Films that contain nitrogen, calculated mean nearest-neighbour distance and surface energy

The table below lists the mean nearest-neighbour distance and surface energy of 8 films that contain nitrogen, calculated with r2SCAN in VASP 6.6.1.

```
crystal         crystal structure   film  mean nearest-neighbour distance (Å)  surface energy (J/m²)
GaInAsN(11-20)               P3m1  7.5 Å                                 2.07                  0.570
Ca2N(11-20)                  R-3m  7.1 Å                                 2.24                  0.884
Sc3In2N5(010)                Immm  9.1 Å                                 2.24                  1.143
MgTaN2(110)                P4/mmm  6.5 Å                                 2.11                  1.366
LaNiBN(100)                P4/nmm  5.6 Å                                 1.83                  1.693
ZnGeN2(10-10)                R-3m  4.3 Å                                 1.93                  2.001
AlN(110)              zinc blende  6.2 Å                                 1.82                  2.521
Nb3CN2(010)                  Amm2  4.6 Å                                 2.01                  3.322
```

In most cases, the crystals with the higher surface energy showed the smaller mean nearest-neighbour distance. Sc3In2N5(010) and GaInAsN(11-20) went against the tendency. The surface energy was higher for Sc3In2N5(010) (1.143 J/m²) than for GaInAsN(11-20) (0.570 J/m²), while the mean nearest-neighbour distance of Sc3In2N5(010) (2.24 Å) was larger than that of GaInAsN(11-20) (2.07 Å).